# Outward shift of the neighbours and maximum shift of a host atom of selenium vacancies

I ran PBE calculations in the unnamed plane-wave code on 12 selenium vacancies to get their outward shift of the neighbours and maximum shift of a host atom. The table gives the results.

```
crystal     crystal structure                                                      defect  mean outward shift of neighbours (Å)  max. shift of a host atom (Å)
Li2Se            antifluorite                                Se vacancy, cell of 47 atoms                                −0.024                            0.0
SrHfSe6                     –           Se vacancy (4-fold site), sheet, cell of 31 atoms                                 0.068                            0.1
TaWSe4                      –  Se vacancy (next to 1 Ta and 2 W), sheet, cell of 35 atoms                                −0.138                            0.2
MgCdSe2                   R3m        Se vacancy (next to 3 Cd and 1 Mg), cell of 27 atoms                                −0.310                            0.6
Ge2Se3S                    C2                  Se vacancy (site 2 of 2), cell of 47 atoms                                −0.373                            0.6
Ga2CdSe4                  I-4                                Se vacancy, cell of 34 atoms                                −0.136                            0.7
Cd2SeS                   P3m1                                Se vacancy, cell of 35 atoms                                −0.265                            0.7
TaSn2Se3S3                  –           Se vacancy (site 1 of 3), sheet, cell of 26 atoms                                 0.051                            0.7
Ga4FeAgSe8                 C2                  Se vacancy (site 2 of 4), cell of 27 atoms                                 0.692                            0.7
AlGaAg2Se4                I-4                                Se vacancy, cell of 39 atoms                                 0.059                            0.8
Cd2TeSe                  P3m1                                Se vacancy, cell of 35 atoms                                −0.014                            0.8
Bi2Se2O                     –           Se vacancy (1-fold site), sheet, cell of 19 atoms                                −1.214                            1.2
```

The outward shift of the neighbours and the maximum shift of a host atom appear unrelated here. The largest outward shift of the neighbours here belongs to the Se vacancy in Ga4FeAgSe8, at 0.692 Å. At the other end is the Se vacancy in Bi2Se2O, with −1.214 Å.